Distance to the site's neighbours, maximum atomic spin moment and substitution energy for point defects in crystals that contain vanadium

Below you will find 9 point defects in crystals that contain vanadium. Their distance to the site's neighbours, maximum atomic spin moment and substitution energy were computed with PBEsol in VASP.

| crystal | crystal structure | defect | mean distance to neighbours (Å) | max. spin moment of an atom (μB) | substitution energy (eV) |
|---|---|---|---|---|---|
| VCr2O6 | P4_2/mnm | Nb-doped, cell of 36 atoms | 1.96 | 2.3 | −1.1 |
| VO2 | P4_2/mnm | Al-doped, cell of 24 atoms | 1.90 | 1.0 | −1.0 |
| YVO4 | I4_1/amd | Sn-doped, cell of 36 atoms | 1.93 | 0.1 | 6.8 |
| V3Al | Pm-3n | Zn-doped, cell of 32 atoms | 2.66 | 0.0 | 0.6 |
| Sr3V2O8 | R-3m | Ti-doped, cell of 26 atoms | 1.80 | 0.2 | 1.6 |
| VFeN2 | P-4m2 | Cr-doped, cell of 32 atoms | 1.84 | 1.1 | 0.9 |
| VSi3C4 | P3m1 | B-doped, cell of 32 atoms | 1.93 | 0.5 | 1.3 |
| K2V2MnO7 | P-42_1m | Ti-doped, cell of 24 atoms | 1.82 | 4.1 | −0.8 |
| Ti3VO8 | Cmmm | Sc-doped, cell of 24 atoms | 2.07 | 0.6 | −0.5 |

The largest maximum atomic spin moment in the table belongs to Ti-doped K2V2MnO7 (4.1 μB). The smallest maximum atomic spin moment belongs to Zn-doped V3Al (0.0 μB). Crystals with a higher substitution energy tend to have a smaller maximum atomic spin moment, though not in every case. Compare Ti-doped Sr3V2O8 with Zn-doped V3Al: Ti-doped Sr3V2O8 has a higher substitution energy (1.6 eV versus 0.6 eV), and still its maximum atomic spin moment of 0.2 μB is larger than the 0.0 μB of Zn-doped V3Al. A further counterexample: Cr-doped VFeN2 has a higher substitution energy than Sc-doped Ti3VO8 (0.9 eV and −0.5 eV), yet the maximum atomic spin moment of Cr-doped VFeN2 is larger, at 1.1 μB against 0.6 μB for Sc-doped Ti3VO8. For the defect energies, atoms are exchanged with the pure elements, and the defects are neutral.